### Values of longitudinal speed of sound and elastic constant C44 for crystals that contain barium

Calculations with MACE-MPA-0, performed in MACE, provide the longitudinal speed of sound and elastic constant C44 of the 11 crystals that contain barium shown below.

| crystal | structure | longitudinal speed of sound (km/s) | C44 (GPa) |
|---|---|---|---|
| BaSn2PbO6 | P4/mmm | 5.55 | 77.47 |
| Ba2InOsO6 | Fm-3m | 5.33 | 65.52 |
| BaSrBi5Sb | P4/mmm | 2.61 | 14.06 |
| Ba2HfNbO6 | P4/mmm | 6.01 | 67.99 |
| BaSr2Hf3O9 | P4/mmm | 6.20 | 85.12 |
| Ba2HfTiO6 | P4/mmm | 6.45 | 101.98 |
| BaCdSn2O6 | R3 | 4.74 | 24.23 |
| Ba2TaFeO6 | P4/mmm | 5.87 | 84.39 |
| PaBa2NdO6 | Fm-3m | 5.17 | 36.72 |
| Ba3PN | Pm-3m | 3.64 | 17.09 |
| Ba2Hf3PbO9 | P4/mmm | 5.75 | 83.31 |

Values of the elastic constant C44 extend from 101.98 GPa in the case of Ba2HfTiO6 to 14.06 GPa in the case of BaSrBi5Sb. In most cases, a crystal with a higher elastic constant C44 than another also has the higher longitudinal speed of sound of the two. Against this tendency, the longitudinal speed of sound of Ba2Hf3PbO9 is lower than that of Ba2HfNbO6, 5.75 km/s as opposed to 6.01 km/s, even though Ba2Hf3PbO9 has the higher elastic constant C44 of the two (83.31 GPa as opposed to 67.99 GPa).